A table of crystals of space group Amm2 that contain oxygen with their band gap and maximum atomic spin moment

This table holds calculated band gap and maximum atomic spin moment for 10 crystals of space group Amm2 that contain oxygen. The method was r2SCAN, run in the unnamed code. The geometries come from an earlier relaxation with PBEsol. One column is different: the mean atomic mass is taken from the formula, not from the calculations.

```
crystal      mean atomic mass (u)  band gap (eV)  max. spin moment of an atom (μB)
TiMnFeO5                       30           0.39                               3.7
TiFeCoO5                       30           0.31                               3.7
RbZr2FeO6                      42           1.41                               3.7
KZr2FeO6                       37           1.37                               3.7
TiVFeO5                        29           0.52                               3.5
TiFeNiO5                       30           0.00                               3.4
Li12Mn4SO11                    18           0.32                               3.1
Ti5VO10                        28           0.00                               1.7
VWO5                           45           0.00                               0.7
Sr2VSbO6                       44           0.00                               0.5
```

- On the whole, a crystal with a larger band gap also has a larger maximum atomic spin moment. This is a tendency, not a law.
- Compare TiVFeO5 and TiFeCoO5. TiVFeO5 has the larger band gap, 0.52 eV against 0.31 eV. But its maximum atomic spin moment, 3.5 μB, is smaller than the 3.7 μB of TiFeCoO5.
- For the 6 crystals that contain iron, the band gap averages 0.67 eV. For all the others it averages 0.08 eV.